# Calculated values of mean nearest-neighbour distances for crystals that contain titanium

Calculations with MACE-MPA-0 in MACE 0.3.16 supply the mean nearest-neighbour distances of 13 crystals that contain titanium, and the table collects the results. The column for mean atomic mass stands apart from the rest, because it is determined by the formula rather than obtained from the calculations.

<table>
<tr><th>crystal</th><th>structure</th><th>mean nearest-neighbour distance (Å)</th><th>mean atomic mass (u)</th></tr>
<tr><td>Ti12In2SiSn</td><td>P-6m2</td><td>2.8382</td><td>59</td></tr>
<tr><td>TiAlCuIr</td><td>F-43m</td><td>2.6428</td><td>83</td></tr>
<tr><td>HfTi3Se8</td><td>C2/m</td><td>2.5425</td><td>79</td></tr>
<tr><td>Ti2SnO</td><td>Cmmm</td><td>2.2351</td><td>58</td></tr>
<tr><td>ZrTiWN3</td><td>P3m1</td><td>2.1784</td><td>61</td></tr>
<tr><td>Sr2TiTaO6</td><td>Fm-3m</td><td>2.1666</td><td>50</td></tr>
<tr><td>TiWC2</td><td>R-3m</td><td>2.1636</td><td>64</td></tr>
<tr><td>HfTi3O8</td><td>I4/mmm</td><td>2.1087</td><td>38</td></tr>
<tr><td>La3Ti2AlO9</td><td>P-3m1</td><td>2.0869</td><td>46</td></tr>
<tr><td>TiCrN2</td><td>P2/m</td><td>2.0349</td><td>32</td></tr>
<tr><td>Ti3TaO8</td><td>P2/m</td><td>1.9650</td><td>38</td></tr>
<tr><td>HfTiO4</td><td>Cm</td><td>1.9193</td><td>48</td></tr>
<tr><td>MgTiO3</td><td>P4mm</td><td>1.8929</td><td>24</td></tr>
</table>

The mean nearest-neighbour distance ranges from 1.8929 Å for MgTiO3 up to 2.8382 Å for Ti12In2SiSn, so these two crystals mark the smallest and the largest mean nearest-neighbour distance in the table. The table suggests that the mean atomic mass follows the mean nearest-neighbour distance in the same direction, so that a larger mean nearest-neighbour distance generally goes along with a higher mean atomic mass. A counterexample is provided by Ti2SnO, whose mean nearest-neighbour distance of 2.2351 Å is larger than the 2.1636 Å of TiWC2, while its mean atomic mass (58 u) is nevertheless lower than the 64 u of TiWC2. The same reversal appears when HfTi3O8 is compared with HfTiO4. The mean nearest-neighbour distance of HfTi3O8, 2.1087 Å, is larger than that of HfTiO4, 1.9193 Å, whereas the mean atomic mass of HfTi3O8 is lower, at 38 u against 48 u.